This table covers 13 sheets that contain sulfur. Its columns give the minimum direct gap and ionisation energy. The numbers come from LDA calculations run in GPAW 26.7.0. All structures had been relaxed in advance. That relaxation used r2SCAN+D3(BJ), a different method.

```
crystal	form	minimum direct gap (eV)	ionisation energy (eV)
SiS	single layer	0.166	5.11
Hf2TiSe3S3	single layer	0.177	5.82
ZrHfSe2S2	2 layers	0.503	6.02
Hf2TiS6	single layer	0.528	6.35
Bi2S3	2 layers	0.688	6.33
SrBiS2F	single layer	0.739	5.42
ZrHf2Se2S4	single layer	0.876	6.17
HfSn2Se5S	single layer	0.881	6.04
WS3	single layer	1.216	6.01
NbS2Br2	2 layers	1.561	5.75
GaS	4 layers	1.737	5.74
WMoS4	single layer	1.751	6.05
As2S3	single layer	2.322	6.08
```

The minimum direct gap does not rise or fall in any clear way with the ionisation energy. For these crystals, the two seem unrelated. HfSn2Se5S and As2S3 make an instructive pair. The ionisation energy is 6.04 eV for HfSn2Se5S and 6.08 eV for As2S3. The minimum direct gap, however, is 0.881 eV for HfSn2Se5S and 2.322 eV for As2S3.